Density of states near the Fermi level and volume per atom in a set of crystals of space group P4mm that contain molybdenum

This brief collects calculated values of density of states near the Fermi level and volume per atom for 8 crystals of space group P4mm that contain molybdenum. All calculations were done with PBE in SIESTA.

```
crystal    DOS within 0.2 eV of the Fermi level (states/eV per atom)  volume per atom (Å³)
LaMoN3                                                         0.104                 13.82
MoBiN3                                                         0.147                 14.84
Ta3Mo3N4                                                       0.337                 11.79
TaWMo2N2                                                       0.360                 12.35
NbCr2MoN2                                                      0.430                 11.04
FeNiPtMo                                                       0.829                 13.57
PtRhMo2                                                        0.681                 15.33
ReMoO6                                                         0.168                 13.82
```

There is no clear connection between the volume per atom and the density of states near the Fermi level of these crystals. The highest density of states near the Fermi level in the table belongs to FeNiPtMo, at 0.829 states/eV per atom, and the lowest to LaMoN3, at 0.104 states/eV per atom. The 5 crystals that contain nitrogen have a mean density of states near the Fermi level of 0.276 states/eV per atom, while the others have a mean of 0.559 states/eV per atom.